Calculated distance to the site's neighbours and change in volume per atom of selenium-doped crystals

Calculated values of distance to the site's neighbours and change in volume per atom are tabulated for 14 selenium-doped crystals. The method is MACE-MPA-0+D3(BJ) and the program MACE.

```
crystal  crystal structure                      defect  mean distance to neighbours (Å)  change in volume (%)
CsCl             rock salt  Se-doped, cell of 32 atoms                           3.4770                 0.853
LaBr3               P6_3/m  Se-doped, cell of 24 atoms                           3.4418                 0.277
ZrNCl                 R-3m  Se-doped, cell of 24 atoms                           2.9779                 1.822
BiSBr                 Pnma  Se-doped, cell of 24 atoms                           2.8700                -1.379
BiSI                  Pnma  Se-doped, cell of 24 atoms                           2.8632                -1.583
La2O3                P-3m1  Se-doped, cell of 45 atoms                           2.7637                 3.963
InSbS                 C2/m  Se-doped, cell of 36 atoms                           2.6942                 0.339
Al2SbAs             Pmn2_1  Se-doped, cell of 32 atoms                           2.5624                -0.130
TiIN                  Pmmn  Se-doped, cell of 24 atoms                           2.5142                -1.389
K2PdBr4             P4/mmm  Se-doped, cell of 28 atoms                           2.3757                -1.091
MgWO4                 P2/c  Se-doped, cell of 24 atoms                           2.3648                10.703
Si2N2O              Cmc2_1  Se-doped, cell of 30 atoms                           2.2728                 3.566
B3SbAs2               P3m1  Se-doped, cell of 24 atoms                           2.1856                 0.842
Al4C3                 R-3m  Se-doped, cell of 49 atoms                           1.8496                 1.313
```

No clear link between the change in volume per atom and the distance to the site's neighbours can be seen here. Of all the entries, Se-doped CsCl has the largest distance to the site's neighbours, at 3.4770 Å. The smallest is that of Se-doped Al4C3, at 1.8496 Å. With almost equal changes in volume per atom, 0.853 % for Se-doped CsCl and 0.842 % for Se-doped B3SbAs2, the two still differ clearly in distance to the site's neighbours (3.4770 Å, 2.1856 Å).